Consider 15 crystals of space group C2/m that contain chlorine. For each of them, effective electron mass, formation energy, density and band gap were calculated with PBE+D3(BJ), using VASP, and the results are collected in the table.

```
crystal      electron mass (mₑ)  formation energy (eV/atom)  density (g/cm³)  band gap (eV)
AuBiCl4                     0.7                       -0.65             5.27          1.076
CdHgCl4                     0.4                       -0.92             4.93          2.307
Cd2HgCl6                    0.5                       -1.01             4.64          2.546
CuBiCl4                     0.7                       -0.78             4.51          0.661
LiBiCl4                     0.8                       -1.35             3.87          2.843
InCuCl4                     0.6                       -0.90             3.85          0.518
GaAgCl4                     0.5                       -0.92             3.84          1.925
Mg3Bi2S2Cl8                 0.9                       -1.28             3.84          1.937
CuSbCl4                     0.7                       -0.69             3.66          0.606
AlAgCl4                     0.4                       -1.20             3.41          2.946
CuAsCl4                     0.7                       -0.56             3.39          0.327
MgCdCl4                     0.5                       -1.58             3.27          3.902
NaInCl4                     0.5                       -1.46             3.03          3.233
Mg2ZnCl6                    0.5                       -1.72             2.77          4.647
CaMg2Cl6                    0.6                       -2.16             2.33          5.103
```

Of all entries, CaMg2Cl6 shows the largest band gap (5.103 eV), while CuAsCl4 shows the smallest (0.327 eV). If the rows are compared pairwise, the one with the larger band gap usually has the lower formation energy. AuBiCl4 runs against this trend. Its band gap is larger than that of InCuCl4 (1.076 eV against 0.518 eV), yet its formation energy is higher (-0.65 eV/atom against -0.90 eV/atom).